I ran PBE calculations in VASP for 15 crystals of three elements. The table gives their volumes per atom. The mean atomic mass is not a result of the calculations. It follows from the formula.

| crystal | structure | mean atomic mass (u) | volume per atom (Å³) |
|---|---|---|---|
| Al5GaAs6 | P-4m2 | 54.51 | 23.66 |
| VTlSe3 | cubic perovskite | 98.45 | 24.04 |
| Ga2PdTe2 | P4mm | 100.21 | 30.36 |
| EuSiF | P4/mmm | 66.35 | 26.65 |
| Nb2WS2 | P-6m2 | 86.75 | 22.35 |
| SrPrI | P-6m2 | 118.48 | 41.22 |
| Sc3Ir4P | P4/mmm | 116.84 | 16.06 |
| Ga2Ge3O | P4/mmm | 62.22 | 20.51 |
| Au4Rh5Ru7 | C2 | 125.62 | 14.87 |
| Zr3SiF2 | P6/mmm | 56.63 | 19.67 |
| MgCd2S3 | R-3m | 57.55 | 22.26 |
| RbGeN | Immm | 57.37 | 28.66 |
| Be3CdTe4 | P1 | 81.23 | 25.80 |
| Hf2BeCl | P-6m2 | 100.36 | 17.55 |
| Lu3PbF | Pm-3m | 150.22 | 22.97 |

SrPrI comes out with the largest volume per atom, 41.22 Å³. At the other end is Au4Rh5Ru7, with 14.87 Å³. Knowing the mean atomic mass of a crystal here tells you little about its volume per atom. SrPrI and Sc3Ir4P have nearly the same mean atomic mass, 118.48 u and 116.84 u. Their volume per atom differs clearly, 41.22 Å³ against 16.06 Å³.

PBE usually gives volumes slightly larger than measured. So its densities are slightly too low.